The elastic constant C12, volume per atom and elastic constant C13 of 16 crystals of three elements were calculated with MACE-MPA-0+D3(BJ) in MACE, and the results are collected in the following table. Unlike the other columns, the mean atomic mass is determined by the formula alone and was not calculated.

| crystal | structure | C12 (GPa) | mean atomic mass (u) | volume per atom (Å³) | C13 (GPa) |
|---|---|---|---|---|---|
| MgH2O2 | P-3m1 | 54.3 | 11.7 | 8.0 | 18.4 |
| Li7Ag2N3 | R-3m | 39.7 | 25.5 | 11.3 | 18.2 |
| MgGeO3 | R32 | 121.1 | 29.0 | 9.8 | 93.4 |
| GaSiO3 | P-31m | 109.0 | 29.2 | 11.6 | 63.4 |
| SeCO | R3m | 8.2 | 35.7 | 25.3 | 5.2 |
| SiGe5N8 | R-3m | 99.6 | 35.9 | 9.7 | 76.2 |
| ZrGeO4 | I-4m2 | 111.5 | 38.0 | 12.8 | 135.1 |
| YGaO3 | R32 | 133.9 | 41.3 | 12.3 | 120.3 |
| GaInO3 | R-3 | 146.8 | 46.5 | 11.3 | 113.5 |
| MgSn3O4 | P4mm | 85.1 | 55.6 | 17.7 | 26.4 |
| CeSO | P3m1 | 48.2 | 62.7 | 19.6 | 22.2 |
| Al2TeSe | R3m | 23.2 | 65.1 | 27.2 | 15.9 |
| MgZn2Se3 | P3m1 | 48.4 | 65.3 | 24.0 | 36.9 |
| ZnPb3O4 | P4mm | 79.5 | 93.9 | 18.4 | 16.3 |
| Cs5SeCl3 | P-62m | 16.9 | 94.4 | 55.2 | 6.2 |
| Hf3Se5S | P31m | 16.5 | 106.9 | 23.4 | 9.0 |

The elastic constant C13 ranges from 5.2 GPa for SeCO to 135.1 GPa for ZrGeO4. A higher elastic constant C12 is, for most entries, accompanied by a higher elastic constant C13. Compared with CeSO, ZnPb3O4 combines a higher elastic constant C12 (79.5 GPa versus 48.2 GPa) with a lower elastic constant C13 (16.3 GPa versus 22.2 GPa), contrary to the tendency stated above. The tendency is also not followed by GaInO3 relative to ZrGeO4. The elastic constant C12 is higher for GaInO3 (146.8 GPa) than for ZrGeO4 (111.5 GPa), whereas the elastic constant C13 is lower for GaInO3 (113.5 GPa) than for ZrGeO4 (135.1 GPa).